# Crystals that contain selenium: computed mean nearest-neighbour distance, density of states near the Fermi level and band gap

Calculations with r2SCAN, carried out in the unnamed code, give the mean nearest-neighbour distance, density of states near the Fermi level and band gap of the 11 crystals that contain selenium listed below.

```
crystal,structure,mean nearest-neighbour distance (Å),DOS within 0.2 eV of the Fermi level (states/eV per atom),band gap (eV)
TiSe2,rutile,2.4917,0.14,0.00
CuGeAsSe,R3m,2.3663,0.13,0.00
NiTeSe,P3m1,2.4722,0.44,0.00
ScSe,NiAs type,2.7455,0.59,0.00
TiSe2,P4_2/mnm,2.4917,0.14,0.00
InSe,rock salt,2.9304,0.48,0.00
HgPb2Te2Se,I4/mmm,2.8057,0.17,0.00
HgSe,rock salt,2.8693,0.50,0.00
Cu2TeSe,P-6m2,2.6320,0.57,0.00
CaCdGeSe3,P-6,2.6812,0.36,0.00
AlGaCu2Se2O2,C2,2.0683,0.03,0.00
```

A tendency can be seen for the density of states near the Fermi level to be higher in crystals whose mean nearest-neighbour distance is larger. Against this trend, InSe has a larger mean nearest-neighbour distance than ScSe (2.9304 Å and 2.7455 Å), but a density of states near the Fermi level that is lower, 0.48 states/eV per atom as opposed to 0.59 states/eV per atom. In the comparison of HgPb2Te2Se with Cu2TeSe, the tendency is broken once more. Here HgPb2Te2Se has the larger mean nearest-neighbour distance of the two, at 2.8057 Å against 2.6320 Å, whereas its density of states near the Fermi level of 0.17 states/eV per atom is lower than the 0.57 states/eV per atom of Cu2TeSe. For NiTeSe, the mean nearest-neighbour distance is 2.4722 Å and the density of states near the Fermi level is 0.44 states/eV per atom. For TiSe2 (P4_2/mnm), the mean nearest-neighbour distance is nearly the same at 2.4917 Å, while the density of states near the Fermi level is clearly different at 0.14 states/eV per atom. InSe has the largest mean nearest-neighbour distance in the table, 2.9304 Å, and AlGaCu2Se2O2 the smallest mean nearest-neighbour distance, 2.0683 Å.